### The density of states near the Fermi level and Fermi velocity of crystals of space group Pmmm from calculation

I calculated the density of states near the Fermi level and Fermi velocity of 8 crystals of space group Pmmm with PBE, using FLEUR, and collect the results in the table below. I took the crystal structures from earlier relaxations performed with r2SCAN. Unlike the other columns, the mean atomic mass is not a result of the calculations but is fixed by the formula.

```
crystal  DOS within 0.2 eV of the Fermi level (states/eV per atom)  mean atomic mass (u)  mean Fermi velocity (×10⁵ m/s)
ZrHfSi2                                                       0.45                  81.5                             4.1
ZrTaSi2                                                       0.53                  82.1                             5.7
ZrNbSi2                                                       0.58                  60.1                             5.1
ZrTiSi2                                                       0.51                  48.8                             4.5
Zr2SiGe                                                       0.41                  70.8                             4.2
Ta2SiGe                                                       0.43                 115.7                             7.5
W2SiGe                                                        0.66                 117.1                             6.3
Ti2SiGe                                                       0.60                  49.1                             3.7
```

I observe a general tendency for the mean atomic mass to be higher in crystals whose Fermi velocity is higher, with some exceptions. The trend breaks down for ZrNbSi2 relative to ZrHfSi2. Its Fermi velocity is higher, at 5.1 ×10⁵ m/s against 4.1 ×10⁵ m/s, but its mean atomic mass is lower, at 60.1 u against 81.5 u. The calculated Fermi velocity is lowest for Ti2SiGe, with 3.7 ×10⁵ m/s, and highest for Ta2SiGe, with 7.5 ×10⁵ m/s. I find a mean Fermi velocity of 4.7 ×10⁵ m/s for the 5 crystals that contain zirconium, and of 5.8 ×10⁵ m/s for the rest.